Minimum direct gap, volume per atom and density calculated for crystals of three elements

The table lists the minimum direct gap, volume per atom and density of 13 crystals of three elements, as calculated with PBE in SIESTA 5.4.2.

| crystal | structure | minimum direct gap (eV) | volume per atom (Å³) | density (g/cm³) |
|---|---|---|---|---|
| Ca3H2I4 | I4/mmm | 2.79 | 39.89 | 2.9 |
| Rb3Au3Sb2 | R-3m | 1.37 | 34.21 | 6.6 |
| K2SeO | P-6m2 | 0.35 | 27.31 | 2.6 |
| Zr3HfSe8 | Pmm2 | 0.51 | 24.51 | 6.1 |
| RbSbF6 | R-3 | 4.22 | 17.28 | 3.9 |
| ZnSiO3 | Ibam | 3.68 | 14.47 | 3.2 |
| Si3GeO8 | C2 | 4.34 | 13.88 | 2.8 |
| Ru4Si3Ge | R3 | 0.28 | 13.71 | 8.5 |
| NaHF2 | R-3m | 7.01 | 12.53 | 2.1 |
| Li3ClO | Pm-3m | 4.97 | 11.97 | 2.0 |
| MgZnO2 | P-6m2 | 2.05 | 11.69 | 4.3 |
| SnSiO4 | Pmn2_1 | 1.50 | 10.45 | 5.6 |
| SnSiO4 | P2_1/c | 1.36 | 10.30 | 5.7 |

Where the minimum direct gap is larger, the density is, as a rule, lower. Against this trend, the density of MgZnO2 (4.3 g/cm³) is higher than that of K2SeO (2.6 g/cm³), even though the minimum direct gap of MgZnO2 (2.05 eV) is larger than that of K2SeO (0.35 eV). The highest density in the table is found for Ru4Si3Ge (8.5 g/cm³), the lowest for Li3ClO (2.0 g/cm³).